For 11 crystals of space group P3m1, the density, formation energy and mean nearest-neighbour distance were calculated with PET-OMat-S using UPET and are given below.

| crystal | density (g/cm³) | formation energy (eV/atom) | mean nearest-neighbour distance (Å) |
|---|---|---|---|
| YAl5N6 | 3.623 | -1.35 | 1.9314 |
| TiCr3Al2C2 | 4.966 | -0.34 | 2.1591 |
| ZrVSnC | 5.809 | 0.77 | 2.1891 |
| SrAlSnH | 4.306 | -0.45 | 2.2051 |
| Al2InBP4 | 3.182 | -0.21 | 2.2633 |
| Al4B4Sb5As3 | 4.695 | 0.17 | 2.3466 |
| Si4Ge3Sn | 3.978 | 0.09 | 2.4434 |
| Al4Ga2As5P | 3.904 | -0.45 | 2.4564 |
| Co2NiAg | 9.295 | 0.26 | 2.5035 |
| MgCd2SnS4 | 3.783 | -0.71 | 2.5647 |
| KNaPb7 | 7.708 | -0.08 | 3.3883 |

ZrVSnC shows the highest formation energy in the table, 0.77 eV/atom, while YAl5N6 shows the lowest, -1.35 eV/atom. As a tendency, the density is higher for the crystals with a higher formation energy. Si4Ge3Sn and TiCr3Al2C2 run against this tendency. The formation energy is 0.09 eV/atom for Si4Ge3Sn and -0.34 eV/atom for TiCr3Al2C2, but the density of Si4Ge3Sn, 3.978 g/cm³, is lower than that of TiCr3Al2C2, 4.966 g/cm³. The mean formation energy is -0.44 eV/atom for the 6 crystals that contain aluminium and 0.07 eV/atom for all others.